Crystals of three elements: calculated elastic constant C44, minimum optical phonon frequency, transverse speed of sound and density

Here I collect 10 crystals of three elements and give their elastic constant C44, minimum optical phonon frequency, transverse speed of sound and density, each calculated with PET-OMAD-S using UPET 0.3.1.

```
crystal    structure  C44 (GPa)  min. optical phonon at Γ (cm⁻¹)  transverse speed of sound (km/s)  density (g/cm³)
HfTi2C3       I4/mmm      138.1                            166.1                              4.53              8.0
LaRu4As12       Im-3       73.9                             45.8                              3.15              7.8
TiMoN2          R-3m      182.6                            −72.7                              3.97              7.5
Cd3SnSe4      P4/mmm       20.4                             28.8                              2.00              6.9
YGa2N3         P-3m1       80.3                           −131.8                              3.36              6.8
YNi2Si2       I4/mmm       83.8                            129.3                              3.37              6.0
Ga3BiP2        I-4m2       41.3                             54.3                              2.30              5.7
In3SbAs2        P3m1       18.8                             31.6                              1.97              5.6
Al7As5P2         R3m       32.8                             39.6                              3.35              3.3
CdSO4            I-4        7.2                             74.4                              1.44              3.2
```

The transverse speed of sound ranges from 1.44 km/s for CdSO4 to 4.53 km/s for HfTi2C3. A higher elastic constant C44 usually goes with a higher transverse speed of sound here. Compare LaRu4As12 with Al7As5P2. Although LaRu4As12 has the higher elastic constant C44, 73.9 GPa against 32.8 GPa, its transverse speed of sound of 3.15 km/s is lower than that of Al7As5P2, 3.35 km/s. I follow the usual convention here and write imaginary phonon frequencies as negative numbers. Any negative value in the table therefore marks a structure that is not stable in this form.